## Calculated density and elastic constant C12 for crystals of space group P3m1 that contain carbon

This brief covers 12 crystals of space group P3m1 that contain carbon. The density and elastic constant C12 in the table come from my MACE-MPA-0 calculations in MACE. Unlike the other columns, the mean atomic mass follows from the formula alone.

| crystal | density (g/cm³) | mean atomic mass (u) | C12 (GPa) |
|---|---|---|---|
| MoSi3C4 | 4.3 | 28.5 | 98.74 |
| NbSi2C3 | 4.3 | 30.9 | 111.70 |
| Ti2NbSiC4 | 4.3 | 33.1 | 135.55 |
| ZnSiCS | 3.9 | 34.4 | 65.21 |
| ZrSi3Ge2C2 | 4.7 | 43.1 | 79.97 |
| Si5Ge5C2 | 4.0 | 44.0 | 61.06 |
| Hf2Si3C5 | 6.6 | 50.1 | 137.30 |
| Ti2TaCN2 | 8.3 | 52.8 | 181.36 |
| VWCN | 11.3 | 65.2 | 247.07 |
| SrHfCO | 6.6 | 73.5 | 82.21 |
| Hf2Mo2CN3 | 11.0 | 75.4 | 173.97 |
| HfTaNbC3 | 11.6 | 81.4 | 181.76 |

The highest elastic constant C12 in the table belongs to VWCN, at 247.07 GPa, and the lowest to Si5Ge5C2, at 61.06 GPa. I see a tendency for a higher density to go with a higher elastic constant C12. It is not without exceptions. I note an exception in SrHfCO and Ti2NbSiC4. The density is 6.6 g/cm³ for SrHfCO and 4.3 g/cm³ for Ti2NbSiC4, and the elastic constant C12 is 82.21 GPa and 135.55 GPa, so the elastic constant C12 of SrHfCO is lower.